This report covers 10 crystals of space group C2/m. Their mean nearest-neighbour distance, formation energy and density were obtained from LDA calculations carried out with CP2K. The mean atomic mass in the table is not a result of the calculations but follows directly from the formula.

```
crystal     mean atomic mass (u)  mean nearest-neighbour distance (Å)  formation energy (eV/atom)  density (g/cm³)
As2Te2Se                      97                               2.6123                      0.0175            6.327
Zn3SiGe2N6                    38                               1.9925                     -0.3211            7.010
ScAlN2                        25                               2.0628                     -1.9551            4.357
Bi2TeSe2                     141                               2.9178                     -0.2909            7.963
Sc3In2N5                      43                               2.2132                     -1.4135            6.283
Al8CoNi3                      38                               2.3935                     -0.4166            4.371
BiSbTe2Se                    133                               2.9884                     -0.2185            7.267
ScGaN2                        36                               2.1186                     -1.3533            5.835
AsPTe3                        98                               2.7761                      0.0647            6.207
YScN2                         40                               2.2700                     -2.2310            5.410
```

The formation energy spans the range from -2.2310 eV/atom for YScN2 to 0.0647 eV/atom for AsPTe3. If you compare two crystals from the table, the one with the higher mean atomic mass usually also has the higher formation energy. Compare YScN2 with ScGaN2. Although YScN2 has a higher mean atomic mass (40 u versus 36 u), its formation energy is lower (-2.2310 eV/atom versus -1.3533 eV/atom).